Computed volume per atom and band gap across crystals that contain oxygen

The table lists the volume per atom and band gap of 18 crystals that contain oxygen, calculated with PBEsol in VASP. The column for mean atomic mass is derived from the formula, not from the calculations.

\begin{tabular}{lrrrr}
\hline
crystal & structure & volume per atom (Å³) & mean atomic mass (u) & band gap (eV) \\
\hline
Mg3CuO4 & Pm-3m & 9.25 & 25.06 & 0.00 \\
NaVO2 & C2/m & 10.01 & 26.48 & 0.00 \\
TiGeO4 & P6\_3 & 21.46 & 30.75 & 4.28 \\
Ca2SO & P4/mmm & 18.50 & 32.05 & 2.18 \\
CaZrO3 & P4mm & 14.03 & 35.86 & 3.39 \\
Y3ScO6 & R-3 & 13.88 & 40.77 & 4.56 \\
Te3SeO12 & P4/m & 12.47 & 40.86 & 0.00 \\
BaIn2Si2O8 & P-3 & 16.91 & 42.39 & 3.07 \\
GeSn3O8 & P3 & 22.06 & 46.40 & 2.17 \\
Ga2CdSnO6 & P-6m2 & 12.71 & 46.66 & 0.00 \\
LiHgAs3O6 & R3 & 18.95 & 48.03 & 2.06 \\
Sr2HfFeO6 & P4/mmm & 12.17 & 50.56 & 0.00 \\
ScZr2AuO6 & I-42m & 12.43 & 52.04 & 0.00 \\
KLaO2 & P6\_3/mmc & 21.72 & 52.50 & 1.21 \\
In2O3 & P-42\_1c & 15.33 & 55.53 & 0.85 \\
PdO & wurtzite & 11.93 & 61.21 & 0.00 \\
SrHf3O6 & P4/mmm & 13.36 & 71.91 & 0.00 \\
Ag4OF & P2/m & 14.03 & 77.75 & 0.00 \\
\hline
\end{tabular}

Crystals with a larger band gap tend to have a larger volume per atom as well. A departure from this pattern appears for Y3ScO6 and KLaO2. The band gap is larger for Y3ScO6 (4.56 eV) than for KLaO2 (1.21 eV), yet the volume per atom is smaller for Y3ScO6 (13.88 Å³) than for KLaO2 (21.72 Å³). The comparison of CaZrO3 with LiHgAs3O6 also departs from the tendency. The band gap is 3.39 eV for CaZrO3 and 2.06 eV for LiHgAs3O6, so it is larger for CaZrO3. The volume per atom of CaZrO3, 14.03 Å³, is nonetheless smaller than the 18.95 Å³ obtained for LiHgAs3O6. Of all crystals listed, GeSn3O8 has the largest volume per atom (22.06 Å³), while Mg3CuO4 has the smallest volume per atom (9.25 Å³).